SCAN calculations in VASP 6.6.1 gave the lattice parameter a, density and formation energy listed here for 9 crystals of space group P-4m2 that contain carbon. Mean atomic mass is fixed by the formula and is not a result of the calculations.

| crystal | a (Å) | density (g/cm³) | formation energy (eV/atom) | mean atomic mass (u) |
|---|---|---|---|---|
| PbC3 | 2.7013 | 8.38 | 1.6300 | 60.8 |
| SnC3 | 2.9710 | 6.26 | 1.5269 | 38.7 |
| GeC3 | 2.8434 | 5.21 | 0.8530 | 27.2 |
| WGeC2 | 3.2621 | 9.06 | 0.7815 | 70.1 |
| WSiC2 | 3.1390 | 8.37 | 0.4963 | 59.0 |
| MoSiC2 | 3.1260 | 5.25 | 0.4278 | 37.0 |
| SiC3 | 2.7906 | 3.35 | 0.3993 | 16.0 |
| VWC2 | 3.2390 | 8.94 | 0.2690 | 64.7 |
| TiWC2 | 3.3017 | 8.28 | 0.0175 | 63.9 |

A larger lattice parameter a tends to go with a higher mean atomic mass. One exception is MoSiC2 compared with PbC3: a larger lattice parameter a (3.1260 Å against 2.7013 Å), but a lower mean atomic mass (37.0 u against 60.8 u). Mean lattice parameter a: 3.2355 Å for the 4 crystals that contain tungsten, 2.8865 Å for the others.